## Calculated change in volume per atom and distance to the site's neighbours across point defects in crystals that contain oxygen

The values of change in volume per atom and distance to the site's neighbours in the table come from MACE-MPA-0 calculations in MACE on 9 point defects in crystals that contain oxygen.

| crystal | crystal structure | defect | change in volume (%) | mean distance to neighbours (Å) |
|---|---|---|---|---|
| Ba2SnO4 | I4/mmm | Se-doped, cell of 35 atoms | 6.271 | 2.543 |
| Cu2O | Pn-3m | Hg-doped, cell of 24 atoms | 4.011 | 2.382 |
| MgGeO3 | R-3 | Au-doped, cell of 40 atoms | 2.546 | 2.296 |
| MgCdSn2O6 | R3 | 12.5% In | 0.508 | 2.207 |
| HfO2 | Pca2_1 | 25% Nb | −1.065 | 2.141 |
| HfGeO4 | Cmmm | B-doped, −0.8% biaxial strain in the (010) plane, cell of 24 atoms | 3.696 | 2.138 |
| GaFeSb2O6 | R3 | Sn-doped, cell of 30 atoms | −4.578 | 2.120 |
| BaZrO3 | cubic perovskite | Al-doped, cell of 40 atoms | −2.085 | 2.048 |
| HfSi2SnO8 | I-4m2 | Ga-doped, cell of 36 atoms | 1.451 | 1.820 |

The distance to the site's neighbours ranges from 1.820 Å for Ga-doped HfSi2SnO8 to 2.543 Å for Se-doped Ba2SnO4. A larger distance to the site's neighbours tends to go with a larger change in volume per atom in this set. MgCdSn2O6 with 12.5% In and B-doped HfGeO4 run against this tendency: MgCdSn2O6 with 12.5% In has the larger distance to the site's neighbours of the two (2.207 Å against 2.138 Å), yet its change in volume per atom, 0.508 %, is smaller than that of B-doped HfGeO4, 3.696 %. Despite a similar distance to the site's neighbours, 2.141 Å for HfO2 with 25% Nb and 2.138 Å for B-doped HfGeO4, the two differ clearly in the change in volume per atom: −1.065 % against 3.696 %.